# Mean nearest-neighbour distance, formation energy and density of crystals that contain oxygen

For 8 crystals that contain oxygen, the mean nearest-neighbour distance, formation energy and density were calculated with r2SCAN+rVV10 using the unnamed code, and the results are collected in the table. Unlike the other columns, the mean atomic mass did not come from the calculations. It followed directly from the formula.

| crystal | structure | mean nearest-neighbour distance (Å) | mean atomic mass (u) | formation energy (eV/atom) | density (g/cm³) |
|---|---|---|---|---|---|
| TiTaO4 | I4_1md | 1.968 | 48.80 | -3.196 | 7.204 |
| BaTi2PbO6 | Imm2 | 2.023 | 53.63 | -3.046 | 7.054 |
| Sr3Nb2CdO9 | P-3m1 | 2.138 | 47.00 | -2.964 | 5.666 |
| Ca3CdO4 | P4/mmm | 2.354 | 37.08 | -2.797 | 4.587 |
| ZrTiPb2O6 | R3m | 2.055 | 64.95 | -2.678 | 8.072 |
| CaCrO4 | I4_1/amd | 1.759 | 26.01 | -2.564 | 3.215 |
| Zr2Pb3O7 | I4/mmm | 2.191 | 76.34 | -2.426 | 8.448 |
| CaSnO2 | P4mm | 2.183 | 47.70 | -2.186 | 4.596 |

Zr2Pb3O7 gave the highest density of all the crystals listed (8.448 g/cm³), and CaCrO4 gave the lowest density (3.215 g/cm³). Crystals with a higher mean atomic mass mostly had a higher density as well.

The tendency did not hold for BaTi2PbO6 and TiTaO4. Although the mean atomic mass of BaTi2PbO6 was higher (53.63 u, compared with 48.80 u), its density came out lower (7.054 g/cm³, compared with 7.204 g/cm³). To convert the calculated structures into densities, we divided the mean atomic mass (in u) by the volume per atom (in Å³) and multiplied by 1.6605, which gave values in g/cm³. We compared the 3 crystals that contain calcium with the rest: their mean density was 4.133 g/cm³, compared with 7.289 g/cm³ for the others.